The table lists the band gap and mean nearest-neighbour distance of 16 films with (11-20) faces, as calculated with PBE in Quantum ESPRESSO.

| crystal | crystal structure | film | band gap (eV) | mean nearest-neighbour distance (Å) |
|---|---|---|---|---|
| CoNiSi4(11-20) | R-3m | 7.6 Å | 0.00 | 2.3206 |
| RuMoN2(11-20) | P6_3/mmc | 4.3 Å | 0.00 | 2.0355 |
| Sr2N(11-20) | R-3m | 9.6 Å | 0.00 | 2.4343 |
| YCd2(11-20) | P6/mmm | 5.0 Å | 0.00 | 3.1375 |
| ZrTaCN(11-20) | P3m1 | 7.9 Å | 0.00 | 2.1434 |
| WMoN2(11-20) | P6_3/mmc | 4.3 Å | 0.00 | 2.0774 |
| ScInN2(11-20) | R-3m | 8.2 Å | 0.00 | 2.1895 |
| CaAl2SiPb(11-20) | P3m1 | 8.7 Å | 0.20 | 2.6658 |
| La2AgIrSb2(11-20) | R3m | 7.1 Å | 0.38 | 2.7539 |
| Y3C2I(11-20) | P-3m1 | 7.5 Å | 0.50 | 2.4583 |
| In5As3P2(11-20) | R3m | 6.5 Å | 0.63 | 2.6054 |
| CaMg2Bi2(11-20) | P-3m1 | 9.6 Å | 0.63 | 2.9819 |
| AlGa2N3(11-20) | P3m1 | 4.8 Å | 1.27 | 1.8630 |
| Sc2AlInN4(11-20) | P3m1 | 8.7 Å | 1.41 | 1.9939 |
| ScAlN2(11-20) | P3m1 | 5.0 Å | 1.69 | 1.9005 |
| CdZnS2(11-20) | R3m | 8.0 Å | 1.95 | 2.3611 |

The largest mean nearest-neighbour distance in the table is found for YCd2(11-20) (3.1375 Å), the smallest for AlGa2N3(11-20) (1.8630 Å). Within this set, the mean nearest-neighbour distance and the band gap vary without a clear connection. The crystals CoNiSi4(11-20) and CdZnS2(11-20) have nearly the same mean nearest-neighbour distance (2.3206 Å and 2.3611 Å) but clearly different values of band gap (0.00 eV and 1.95 eV).